### A table of crystals that contain oxygen with their band gaps

Below are the band gaps of 20 crystals that contain oxygen. We calculated them with PBEsol+D3(BJ), using GPAW. Before these calculations, each crystal structure had been relaxed with r2SCAN. Mean atomic mass comes from the chemical formula alone. No calculation was needed for it.

```json
[
  {"crystal": "Cd4HgO5 (I4/m)", "band gap (eV)": 0.00, "mean atomic mass (u)": 73},
  {"crystal": "MgZnO2 (I4_1/amd)", "band gap (eV)": 1.88, "mean atomic mass (u)": 30},
  {"crystal": "LiO (rock salt)", "band gap (eV)": 0.00, "mean atomic mass (u)": 11},
  {"crystal": "BaSrPb2O6 (Imm2)", "band gap (eV)": 0.37, "mean atomic mass (u)": 74},
  {"crystal": "SnO2 (Fd-3m)", "band gap (eV)": 1.41, "mean atomic mass (u)": 50},
  {"crystal": "Ba2ZnCuO4 (P4/mmm)", "band gap (eV)": 0.00, "mean atomic mass (u)": 58},
  {"crystal": "Ba2CuHgO4 (P4/mmm)", "band gap (eV)": 0.00, "mean atomic mass (u)": 75},
  {"crystal": "Ag2O (Pn-3m)", "band gap (eV)": 0.00, "mean atomic mass (u)": 77},
  {"crystal": "NaO (P6_3/mmc)", "band gap (eV)": 0.00, "mean atomic mass (u)": 19},
  {"crystal": "ZnCu2O4 (I4_1/amd)", "band gap (eV)": 0.29, "mean atomic mass (u)": 37},
  {"crystal": "ZnSn2O3 (Cmm2)", "band gap (eV)": 0.79, "mean atomic mass (u)": 58},
  {"crystal": "Na2O (Pn-3m)", "band gap (eV)": 0.66, "mean atomic mass (u)": 21},
  {"crystal": "Mg2GePbO4 (Cm)", "band gap (eV)": 1.54, "mean atomic mass (u)": 49},
  {"crystal": "NaO (CsCl type)", "band gap (eV)": 0.00, "mean atomic mass (u)": 19},
  {"crystal": "LaAlO3 (Imma)", "band gap (eV)": 3.64, "mean atomic mass (u)": 43},
  {"crystal": "LaAlO3 (cubic perovskite)", "band gap (eV)": 3.42, "mean atomic mass (u)": 43},
  {"crystal": "Al2CuO4 (spinel)", "band gap (eV)": 0.00, "mean atomic mass (u)": 26},
  {"crystal": "Ba4ZnCu2HgO8 (I4/mmm)", "band gap (eV)": 0.00, "mean atomic mass (u)": 67},
  {"crystal": "Na2Be2O3 (P2_1/c)", "band gap (eV)": 4.39, "mean atomic mass (u)": 16},
  {"crystal": "Tl3Cu5O4 (C2)", "band gap (eV)": 0.84, "mean atomic mass (u)": 83}
]
```

Split the table in two. The 3 crystals that contain aluminium have a mean band gap of 2.35 eV. The others have a mean of 0.72 eV. There is no clear link between mean atomic mass and band gap in this table.